Calculated surface energy and density of states near the Fermi level for films that contain antimony

This section looks at 6 films that contain antimony. For each of them, the surface energy and density of states near the Fermi level were calculated with LDA, using Quantum ESPRESSO.

| crystal | crystal structure | film | surface energy (J/m²) | DOS within 0.2 eV of the Fermi level (states/eV per atom) |
|---|---|---|---|---|
| PdSb(10-10) | NiAs type | 3.5 Å | 0.896 | 0.743 |
| ScSb(001) | rock salt | 11.5 Å | 0.722 | 0.199 |
| InNi4Sb(11-20) | P-6m2 | 8.4 Å | 1.389 | 0.700 |
| CoAgSb2(10-10) | P-3m1 | 13.9 Å | 0.933 | 0.624 |
| CoOsSb4(110) | P2/m | 8.5 Å | 1.161 | 0.679 |
| AlInSbN(11-20) | R3m | 5.8 Å | 0.595 | 0.163 |

Of the crystals in the table, InNi4Sb(11-20) has the highest surface energy, at 1.389 J/m², and AlInSbN(11-20) has the lowest surface energy, at 0.595 J/m². When the crystals are compared, those with a higher surface energy usually also show a higher density of states near the Fermi level, though there may be exceptions. CoOsSb4(110) departs from this tendency: its surface energy is higher than that of PdSb(10-10) (1.161 J/m² against 0.896 J/m²), yet its density of states near the Fermi level is lower (0.679 states/eV per atom against 0.743 states/eV per atom).